Results: volume per atom and minimum optical phonon frequency for crystals of space group P-43m

Below are the volume per atom and minimum optical phonon frequency for 17 crystals of space group P-43m. All values are my own calculations, done with PBEsol in VASP.

```
crystal     volume per atom (Å³)  min. optical phonon at Γ (cm⁻¹)
Cs4MoS4                   35.934                               28
Cd4SeS3                   25.624                               49
Ga4BiAs3                  24.762                               52
Al3InAs4                  24.105                               66
Ga3InAs4                  23.992                               59
Au4AsF                    23.475                              −28
NaHfCu3Se4                22.924                               72
TiInF4                    21.916                             −149
Au4PF                     21.898                              −25
Li4BrN                    20.210                               71
Zr3HfS8                   19.925                               23
GaIn3N4                   14.371                              118
Cu4NF                     13.445                              −29
Mg4VN4                    12.110                              182
AlP3N4                    11.217                             −627
Hf3GeO8                   10.459                              110
TiNb3O8                   10.179                              −59
```

Of all entries, Mg4VN4 comes out with the highest minimum optical phonon frequency (182 cm⁻¹). The lowest minimum optical phonon frequency is that of AlP3N4, at −627 cm⁻¹. In this set, knowing the volume per atom of a crystal tells me little about its minimum optical phonon frequency. A negative entry in the phonon column marks an imaginary frequency. I take that as a sign that this form of the structure is not stable.